Calculations with PBE in FLEUR gave the effective hole mass and band gap of 10 crystals of space group R-3m. These values are collected in the table. Relaxation of the structures was done first, with PBEsol. The mean atomic mass was worked out from the formula. The calculations did not produce it.

```
crystal   hole mass (mₑ)  band gap (eV)  mean atomic mass (u)
CaGeS2              0.39           1.60                 44.21
LiSbSe2             0.70           0.58                 71.66
Y2ScGaN4            0.57           0.58                 43.56
MgO                 1.52           4.13                 20.15
NaCrS2              2.12           1.00                 34.78
CaZnO2              0.83           2.85                 34.36
CdPbS2              0.51           0.83                 95.93
YTlS2               0.32           1.46                 89.35
CaZnTe2             0.34           0.38                 90.16
Mg3ZnSe4            0.57           0.90                 56.77
```

Crystals with a higher mean atomic mass mostly have a smaller effective hole mass. Check LiSbSe2 and CaGeS2 for yourself. LiSbSe2 has the higher mean atomic mass (71.66 u, against 44.21 u for CaGeS2), yet its effective hole mass (0.70 mₑ) is larger than that of CaGeS2 (0.39 mₑ). In effective hole mass, NaCrS2 leads the table with 2.12 mₑ. YTlS2 comes last with 0.32 mₑ.